Crystals of space group R-3m: Debye temperature, band gap, mean nearest-neighbour distance and shear modulus

Calculated Debye temperature, band gap, mean nearest-neighbour distance and shear modulus for 12 crystals of space group R-3m. Method HSE06, program unnamed.

| crystal | elastic Debye temperature (K) | band gap (eV) | mean nearest-neighbour distance (Å) | shear modulus (GPa) |
|---|---|---|---|---|
| CaHgO2 | 229.6 | 3.90 | 2.0613 | 20 |
| CuBiO2 | 238.1 | 1.70 | 1.9603 | 24 |
| Gd2C | 219.1 | 0.00 | 2.4982 | 27 |
| Lu2C | 274.9 | 0.00 | 2.4206 | 50 |
| Ta5Nb | 259.5 | 0.00 | 2.8173 | 63 |
| PdIrO2 | 350.3 | 0.00 | 2.0049 | 65 |
| TaNb | 291.5 | 0.00 | 2.8248 | 65 |
| AlGaAu2O4 | 391.7 | 1.38 | 1.9931 | 70 |
| AlGaCu2O4 | 540.2 | 2.86 | 1.8806 | 72 |
| Ti3Co4Pt | 419.4 | 0.00 | 2.3925 | 81 |
| Ta2Al3Co | 464.0 | 0.00 | 2.5851 | 112 |
| ZrTaC2 | 661.7 | 0.00 | 2.2594 | 218 |

Where the Debye temperature is higher, the shear modulus is mostly higher too. Counterexample: Debye temperature of CaHgO2 is higher than that of Gd2C (229.6 K, 219.1 K), yet the shear modulus of CaHgO2 is lower (20 GPa, 27 GPa).

The highest Debye temperature belongs to ZrTaC2 (661.7 K) and the lowest to Gd2C (219.1 K). Crystals that contain aluminium: 3, mean Debye temperature 465.3 K. All others: mean 327.1 K.